This table holds the calculated density and formation energy of 18 crystals of four elements. The calculations were done in the unnamed code at the PBE+D3(BJ) level. The mean atomic mass is taken from the formula of each crystal rather than from the calculations.

```
crystal       structure  mean atomic mass (u)  density (g/cm³)  formation energy (eV/atom)
KCuH2O2              C2                    23             2.68                      -0.967
Ti3Br5ClF6           C2                    46             3.14                      -2.346
TiReMo2S8          Pmm2                    57             5.52                      -0.929
ZrHf4Ti3S16       P-3m1                    61             4.95                      -1.566
Re2WMo2S10           Cm                    71             6.82                      -0.783
GeSn2Se3S3         P3m1                    71             5.17                      -0.355
TaNbWS6              Cm                    72             6.61                      -1.113
HfSn2SeS5            Cm                    73             5.24                      -0.834
TaSn2SeS5            Cm                    73             5.30                      -0.671
Hf3TiSe4S4         P3m1                    86             6.42                      -1.436
GaAsTeSe2           R3m                    86             6.14                      -0.261
Ti2AlPd3I2        I-4m2                    87             6.99                      -0.562
Ga12Te9Se2S        P31m                    91             5.31                      -0.359
VSnPbC             Pmm2                    97             7.56                       0.660
WMoTe2S2          P-6m2                   100             8.08                      -0.538
ZrPt3Se7S          P3m1                   105             8.37                      -0.657
BiSb3Te3S3          R3m                   105             6.29                      -0.222
In2Bi2As3Br3         Cm                   111             6.39                      -0.377
```

- Of all crystals here, Ti3Br5ClF6 comes out with the lowest formation energy, -2.346 eV/atom. At the other end is VSnPbC, with 0.660 eV/atom.
- On the whole, a higher formation energy tends to come with a higher mean atomic mass.
- This does not hold for GaAsTeSe2 and ZrPt3Se7S. The formation energy of GaAsTeSe2 is higher (-0.261 eV/atom against -0.657 eV/atom), but its mean atomic mass of 86 u is lower than the 105 u of ZrPt3Se7S.
- Compare Re2WMo2S10 with Hf3TiSe4S4 as well: with -0.783 eV/atom against -1.436 eV/atom, Re2WMo2S10 has the higher formation energy, but with 71 u against 86 u, its mean atomic mass is lower.
- Averaged over the 5 crystals that contain titanium, the formation energy is -1.368 eV/atom. For the remaining crystals the mean is -0.498 eV/atom.